Listed are 6 crystals of space group P-3m1 with their minimum optical phonon frequency, maximum zone-centre phonon frequency without LO shift, band gap and lattice parameter a, as calculated with PBE+D3(BJ)-ATM in the unnamed code.

```
crystal  min. optical phonon at Γ (cm⁻¹)  max. phonon at Γ, no LO shift (cm⁻¹)  band gap (eV)  a (Å)
Y2InN3                              94.9                                 560.3            1.3  3.431
La2O3                              100.7                                 433.9            3.9  3.925
As2O3                             −229.8                                 474.5            0.8  3.536
Sb2O3                             −150.2                                 434.7            0.4  3.800
In2SeS                              18.6                                 271.3            0.6  3.963
Y2O3                               136.7                                 495.0            4.2  3.654
```

A higher minimum optical phonon frequency tends to go with a larger band gap. Sb2O3 departs from this: its minimum optical phonon frequency is higher than that of As2O3 (−150.2 cm⁻¹ against −229.8 cm⁻¹), yet its band gap is smaller (0.4 eV against 0.8 eV). Of the crystals listed, Y2O3 has the largest band gap (4.2 eV) and Sb2O3 the smallest band gap (0.4 eV). Calculated with PBE+D3(BJ)-ATM, band gaps usually fall below the measured values. By convention, the table gives imaginary phonon frequencies as negative numbers, and a structure showing one is unstable in this form.